**Crystals of space group F222, lattice parameter c and density of states near the Fermi level**

For each of 8 crystals of space group F222, the table gives lattice parameter c and density of states near the Fermi level. These are HSE06 results obtained with the unnamed plane-wave code.

```
crystal	c (Å)	DOS within 0.2 eV of the Fermi level (states/eV per atom)
TiWSi4	8.477	0.19
TiMoSi4	8.477	0.20
TiVSi2Ge2	8.497	0.24
TiTaSi4	8.568	0.20
TiNbSi4	8.572	0.20
TiWSi2Ge2	8.604	0.21
TiNbSi2Ge2	8.659	0.22
ZrTiSi2Ge2	8.831	0.30
```

As a tendency, lattice parameter c is larger in crystals whose density of states near the Fermi level is higher. The tendency does not hold for TiVSi2Ge2 and TiNbSi4. Although the density of states near the Fermi level of TiVSi2Ge2 (0.24 states/eV per atom) is higher than that of TiNbSi4 (0.20 states/eV per atom), its lattice parameter c (8.497 Å) is smaller than that of TiNbSi4 (8.572 Å). Of the crystals listed, 4 contain germanium. Their mean lattice parameter c is 8.648 Å, against 8.524 Å for the others.